**Calculated mean nearest-neighbour distance and surface energy for films that contain potassium**

I ran PET-MAD-S 1.6 calculations in UPET on 16 films that contain potassium, and the table below collects their mean nearest-neighbour distance and surface energy.

```
crystal	crystal structure	film	mean nearest-neighbour distance (Å)	surface energy (J/m²)
KAlMo2O8(10-10)	P-3m1	4.9 Å	1.8001	2.25
KYS2(11-20)	R-3m	6.1 Å	2.7765	0.86
KLuF4(11-20)	R-3m	3.9 Å	2.1800	0.37
K5Br2Cl3(100)	C2/m	19.9 Å	3.0987	0.37
KAlTe2(101)	I4/mcm	8.0 Å	2.7958	0.36
K5Ba2Sb3(100)	I4/mmm	11.6 Å	3.5004	0.33
K2S3(100)	Cmc2_1	7.3 Å	2.4984	0.28
K2GeF6(10-10)	P-3m1	9.7 Å	2.0082	0.27
K3Sb(110)	Fm-3m	11.9 Å	3.5337	0.27
Cs2RbKS6(010)	Cm	15.3 Å	2.5709	0.26
KClO3(010)	P2_1/m	16.8 Å	1.7389	0.24
Rb2K3Cl5(010)	C2/m	8.0 Å	3.2427	0.24
KCuS2(100)	Cmcm	10.8 Å	2.4362	0.23
KInTe2(101)	I4/mcm	5.7 Å	3.0062	0.18
KSbS2(001)	C2/c	11.9 Å	2.6045	0.17
KI(110)	CsCl type	15.4 Å	3.6688	0.16
```

For surface energy, the range runs from 0.16 J/m² for KI(110) up to 2.25 J/m² for KAlMo2O8(10-10). Across this table, knowing the surface energy says little about the mean nearest-neighbour distance.